### Crystals that contain aluminium, calculated effective hole mass, mean nearest-neighbour distance and minimum direct gap

The table lists effective hole mass, mean nearest-neighbour distance and minimum direct gap for 11 crystals that contain aluminium. All values were calculated with PBE+D3(BJ) in SIESTA 5.4.2.

| crystal | structure | hole mass (mₑ) | mean nearest-neighbour distance (Å) | minimum direct gap (eV) |
|---|---|---|---|---|
| AlGa4As5 | R3m | 0.09 | 2.476 | 0.6 |
| Al2Ga2Sb3As | Fmm2 | 0.11 | 2.557 | 0.6 |
| Al2Ga2SbAs3 | Cm | 0.13 | 2.494 | 0.8 |
| AlGa2As3 | R3 | 0.13 | 2.468 | 0.7 |
| AlGa2P2N | Imm2 | 0.23 | 2.175 | 0.5 |
| Al2AsP | R3m | 0.28 | 2.396 | 2.3 |
| Al8As3P5 | Pm | 0.37 | 2.387 | 1.8 |
| Al2SeS | R3m | 0.49 | 2.396 | 2.5 |
| AlN | wurtzite | 0.62 | 1.892 | 4.3 |
| AlAgSi2N4 | I-4 | 1.03 | 1.841 | 2.8 |
| CaAlF5 | C2/c | 5.05 | 1.877 | 7.1 |

Of all crystals listed, CaAlF5 has the largest minimum direct gap (7.1 eV) and AlGa2P2N the smallest (0.5 eV). Crystals with a larger minimum direct gap mostly have a larger effective hole mass as well. An exception: AlGa4As5 has a larger minimum direct gap than AlGa2P2N (0.6 eV against 0.5 eV), yet its effective hole mass of 0.09 mₑ is smaller than the 0.23 mₑ of AlGa2P2N. Averaged over the 5 crystals that contain gallium, the minimum direct gap is 0.6 eV. Over the remaining crystals it is 3.5 eV.

These calculations do not tell us whether each crystal can be made. Some of them exist only on paper.